The table lists the density of states near the Fermi level and work function of 14 films with (110) faces, calculated with PBEsol in GPAW. The crystal structures had previously been relaxed with LDA.

```
crystal              crystal structure                    film  DOS within 0.2 eV of the Fermi level (states/eV per atom)  work function (eV)
Ba2SrMg3Sc3Cd3(110)                  –  8 Å, Ba at the surface                                                      1.006               2.884
SrMgScCd(110)                        –  8 Å, Sr at the surface                                                      1.208               3.175
SrCa2Mg3Sc3Cd3(110)                  –  8 Å, Ca at the surface                                                      1.197               3.378
HfC(110)                     rock salt                   4.9 Å                                                      0.477               3.653
LiInO(110)                      P4/mmm                  10.4 Å                                                      0.144               3.994
TaC(110)                   zinc blende                   8.4 Å                                                      0.344               4.193
ScSb(110)                    rock salt                  10.2 Å                                                      0.369               4.258
InIrBi(110)               half-Heusler                  11.4 Å                                                      0.551               4.379
CoNiSiSn(110)                     P4mm                   6.8 Å                                                      0.684               4.547
WAs(110)                        I4_1md                   7.1 Å                                                      0.594               4.558
NbAlRu2(110)                   Heusler                   8.6 Å                                                      0.563               4.567
Cu(110)                            fcc                   7.5 Å                                                      0.322               4.600
TiRu(110)                    CsCl type                   8.6 Å                                                      0.708               4.645
AlCo(110)                    CsCl type                   7.9 Å                                                      0.693               4.961
```

The work function and the density of states near the Fermi level appear unrelated for these crystals.